For 18 films with (010) faces I calculated the mean nearest-neighbour distance, density of states near the Fermi level and surface energy with PBE in VASP. The results are in the table that follows.

```
crystal	crystal structure	film	mean nearest-neighbour distance (Å)	DOS within 0.2 eV of the Fermi level (states/eV per atom)	surface energy (J/m²)
ZrSn2(010)	Fddd	12.1 Å	2.9784	0.56	1.068
GaAlSb2(010)	Cm	5.6 Å	2.8685	0.36	0.158
TiTa3(010)	Cmmm	7.0 Å	2.7820	1.60	2.203
TaW(010)	Imma	6.8 Å	2.7505	0.97	2.950
Ta2WMo2(010)	Cm	6.8 Å	2.7052	0.98	2.879
Zn2CrTe3(010)	Imm2	19.8 Å	2.6559	0.45	0.225
ZnPd2(010)	Pnma	4.2 Å	2.5975	0.49	1.307
Cu2Pt(010)	Immm	9.2 Å	2.5927	0.58	1.602
VMo4(010)	Fmmm	4.4 Å	2.5248	1.12	2.724
TiPdSi2(010)	P2_1/m	3.5 Å	2.4568	0.74	1.328
Al2CoCu(010)	Pmc2_1	15.3 Å	2.4558	0.50	1.561
VNiPt(010)	Imm2	3.7 Å	2.4259	2.16	2.657
FeCo(010)	Cmmm	12.1 Å	2.4256	0.94	2.255
NiIrSi2(010)	Pmc2_1	6.0 Å	2.2995	0.64	2.629
MnRuP2(010)	Pmc2_1	18.3 Å	2.2604	0.60	2.300
ZrTa4C5(010)	Immm	6.8 Å	2.1845	0.35	1.489
Ta2NbC3(010)	Immm	6.7 Å	2.1651	0.37	1.495
VRuO4(010)	Cmmm	6.7 Å	1.8448	0.75	0.443
```

No crystal in the table exceeds ZrSn2(010) in mean nearest-neighbour distance (2.9784 Å), and none falls below VRuO4(010) (1.8448 Å). There is no consistent pattern linking mean nearest-neighbour distance to density of states near the Fermi level among these entries. The mean nearest-neighbour distance of VNiPt(010), 2.4259 Å, is close to that of FeCo(010), 2.4256 Å. Their densities of states near the Fermi level are not close: 2.16 states/eV per atom for VNiPt(010) and 0.94 states/eV per atom for FeCo(010).